**Films with (11-20) faces: minimum direct gap and ionisation energy**

This table holds minimum direct gap and ionisation energy for 6 films with (11-20) faces. The values come from PBEsol+D3 calculations run in SIESTA 5.4.2. These calculations start from structures that had already been relaxed with r2SCAN.

\begin{tabular}{lrrrr}
\hline
crystal & crystal structure & film & minimum direct gap (eV) & ionisation energy (eV) \\
\hline
GaInAs2(11-20) & R3m & 6.2 Å & 0.699 & 4.968 \\
KBrO3(11-20) & R3m & 17.8 Å & 3.821 & 6.319 \\
In2AsP(11-20) & R3m & 10.6 Å & 0.941 & 4.978 \\
Mg2Cd3Te5(11-20) & R3m & 6.9 Å & 1.970 & 5.462 \\
MgCdAsCl(11-20) & P3m1 & 4.4 Å & 1.570 & 5.353 \\
Zn3Hg2SeS4(11-20) & R3m & 7.9 Å & 1.671 & 5.897 \\
\hline
\end{tabular}

Of all entries, KBrO3(11-20) has the highest ionisation energy (6.319 eV) and GaInAs2(11-20) the lowest ionisation energy (4.968 eV). Crystals with a larger minimum direct gap mostly have a higher ionisation energy as well. The tendency does not hold for Mg2Cd3Te5(11-20) and Zn3Hg2SeS4(11-20). The minimum direct gap of Mg2Cd3Te5(11-20) is larger, at 1.970 eV against 1.671 eV, but its ionisation energy is lower: 5.462 eV against 5.897 eV. A mean ionisation energy of 5.100 eV holds for the 3 crystals that contain arsenic, compared with 5.893 eV for the others.